The unnamed code was used with PBEsol to calculate the elastic constant C44, band gap and transverse speed of sound of 12 crystals of space group I4/mmm that contain oxygen. The table gives the results.

```
crystal,C44 (GPa),band gap (eV),transverse speed of sound (km/s)
K2Na2I2O,5.17,1.43,1.606
CsAgO,5.37,1.43,1.288
Mg4Bi2O,18.28,0.00,2.031
Ca4As2O,38.69,1.10,3.542
KCuO,8.79,1.21,2.097
Ba8As4H2O,13.57,0.56,1.953
Ba3Sc2O6,42.68,2.08,2.946
Ba3Lu2O6,38.56,2.40,2.360
Ba2Fe2H2Se2O,38.08,0.00,2.354
KAgO,8.86,1.55,1.837
Ba3Bi2O6,16.10,0.33,2.115
Ba3Ga2O6,45.11,0.96,2.739
```

The transverse speed of sound ranges from 1.288 km/s for CsAgO to 3.542 km/s for Ca4As2O. The transverse speed of sound tends to follow the elastic constant C44. It is mostly higher where the elastic constant C44 is higher. Check Ba8As4H2O and KCuO for yourself. Ba8As4H2O has the higher elastic constant C44 (13.57 GPa, against 8.79 GPa for KCuO), yet its transverse speed of sound (1.953 km/s) is lower than that of KCuO (2.097 km/s). The elastic constant C44 is almost equal for Ca4As2O (38.69 GPa) and Ba2Fe2H2Se2O (38.08 GPa). The transverse speed of sound is not: 3.542 km/s for Ca4As2O, 2.354 km/s for Ba2Fe2H2Se2O.